Table of elastic constant C13, minimum optical phonon frequency, bulk modulus and Poisson's ratio for crystals of three elements

We calculated the elastic constant C13, minimum optical phonon frequency, bulk modulus and Poisson's ratio of 17 crystals of three elements with SevenNet-0, using SevenNet 0.13.0, and the results are given below.

| crystal | structure | C13 (GPa) | min. optical phonon at Γ (cm⁻¹) | bulk modulus (GPa) | Poisson's ratio |
|---|---|---|---|---|---|
| ZnGeN2 | R3m | 88.61 | 128.2 | 156 | 0.31 |
| NaYF4 | R-3m | 24.26 | 89.9 | 50 | 0.26 |
| TaCrC2 | R-3m | 190.77 | 83.7 | 254 | 0.34 |
| Al2GeSe | I-42d | 38.57 | 77.0 | 48 | 0.34 |
| Zn2Ga2O5 | P6_3/mmc | 100.90 | 34.8 | 156 | 0.37 |
| Hf2TiN2 | R3m | 113.19 | 68.9 | 171 | 0.37 |
| HfNbB2 | R-3m | 202.09 | 151.1 | 234 | 0.34 |
| AlB4N5 | R3m | 155.86 | 157.5 | 352 | 0.28 |
| KLaO2 | P6_3/mmc | 46.95 | 30.3 | 87 | 0.36 |
| ZrHf2N2 | R3m | 125.35 | 73.1 | 177 | 0.36 |
| Sr2NF | R-3m | 32.65 | 93.5 | 56 | 0.30 |
| Ce2AsO2 | I4/mmm | 46.20 | 57.1 | 82 | 0.33 |
| Sc4AlN5 | I4/mmm | 126.14 | -151.2 | 200 | 0.26 |
| Ba3Ru2O7 | I4/mmm | 79.13 | 60.6 | 98 | 0.33 |
| Ca4HfO6 | R-3c | 47.39 | 85.7 | 86 | 0.31 |
| Co4NiSi10 | R-3m | 135.82 | 35.2 | 154 | 0.45 |
| GaAlP2 | R3m | 53.08 | 90.9 | 78 | 0.33 |

Crystals with a higher bulk modulus mostly had a higher elastic constant C13 as well. A counterexample was Hf2TiN2 compared with Co4NiSi10. Its bulk modulus of 171 GPa exceeded the 154 GPa of Co4NiSi10, but its elastic constant C13 of 113.19 GPa was lower than the 135.82 GPa of Co4NiSi10. AlB4N5 and HfNbB2 likewise departed from the tendency. With 352 GPa, AlB4N5 had a higher bulk modulus than HfNbB2, which had 234 GPa, but the elastic constant C13 of AlB4N5 (155.86 GPa) was lower than that of HfNbB2 (202.09 GPa). For elastic constant C13, the extremes were HfNbB2 at 202.09 GPa and NaYF4 at 24.26 GPa. Imaginary phonon frequencies were written as negative values in the table. Such a value indicated that the structure, in this form, was not stable.